**Values of lattice parameter c, c-axis Drude plasma energy and maximum zone-centre phonon frequency without LO shift for crystals of space group P4mm that contain silver**

We calculated the lattice parameter c, c-axis Drude plasma energy and maximum zone-centre phonon frequency without LO shift of 6 crystals of space group P4mm that contain silver with PBEsol, using GPAW 26.7.0, and collected the results in this table.

| crystal | c (Å) | c-axis Drude plasma energy (eV) | max. phonon at Γ, no LO shift (cm⁻¹) |
|---|---|---|---|
| TiAlCuAg | 7.428 | 4.3 | 310 |
| AlCu2Ag | 6.067 | 8.1 | 277 |
| TaAlCuAg | 7.372 | 3.9 | 323 |
| NiCu2Ag | 6.965 | 5.9 | 260 |
| ZrAlCuAg | 6.940 | 5.1 | 289 |
| NbAlCuAg | 7.388 | 3.9 | 327 |

In most cases, the crystals with a higher maximum zone-centre phonon frequency without LO shift show a lower c-axis Drude plasma energy. AlCu2Ag doesn't follow this tendency: its maximum zone-centre phonon frequency without LO shift is higher than that of NiCu2Ag (277 cm⁻¹ against 260 cm⁻¹), yet its c-axis Drude plasma energy is higher (8.1 eV against 5.9 eV).

These calculations don't settle whether all of the crystals can be made, and some have so far appeared only on paper.